Calculated density, volume per atom and formation energy for crystals that contain bismuth

The rows hold 12 crystals that contain bismuth. Their density, volume per atom and formation energy are calculated values, obtained with MACE-MPA-0 in MACE.

| crystal | structure | density (g/cm³) | volume per atom (Å³) | formation energy (eV/atom) |
|---|---|---|---|---|
| AlBiO4 | I-4 | 4.2 | 19.68 | -1.627 |
| GeSnBi2Sb2S8 | P2 | 5.0 | 26.13 | -0.221 |
| Al2Ga2Bi2O9 | Pbam | 6.5 | 12.95 | -2.219 |
| Bi2Sb2Te5Se | Cm | 6.6 | 34.53 | -0.238 |
| YIn2BiO6 | P-3m1 | 6.8 | 15.14 | -2.112 |
| LaAl2BiO6 | P4/nbm | 7.4 | 11.18 | -2.824 |
| BaSrBi5Sb | P4/mmm | 8.7 | 33.23 | -0.465 |
| NaBi3 | Cu3Au type | 8.8 | 30.56 | -0.153 |
| PdBiSe | P2_13 | 9.4 | 23.17 | -0.387 |
| DyBi | rock salt | 9.7 | 31.75 | -0.875 |
| ThBiSe | P4/nmm | 10.1 | 28.51 | -1.112 |
| SnBi4 | I4/mmm | 10.2 | 31.19 | 0.093 |

No crystal in the table exceeds SnBi4 in formation energy, at 0.093 eV/atom. None falls below LaAl2BiO6, at -2.824 eV/atom. Volume per atom and formation energy go together, as a rule. A larger volume per atom mostly comes with a higher formation energy. Exceptions exist. Take DyBi: its volume per atom, 31.75 Å³, is larger than that of GeSnBi2Sb2S8, 26.13 Å³. Yet its formation energy, -0.875 eV/atom, is lower than that of GeSnBi2Sb2S8, -0.221 eV/atom. A further exception: Bi2Sb2Te5Se has a larger volume per atom than SnBi4 (34.53 Å³ vs. 31.19 Å³), but its formation energy is lower (-0.238 eV/atom vs. 0.093 eV/atom). The mean formation energy is -2.196 eV/atom for the 4 crystals that contain oxygen, and -0.420 eV/atom for the rest.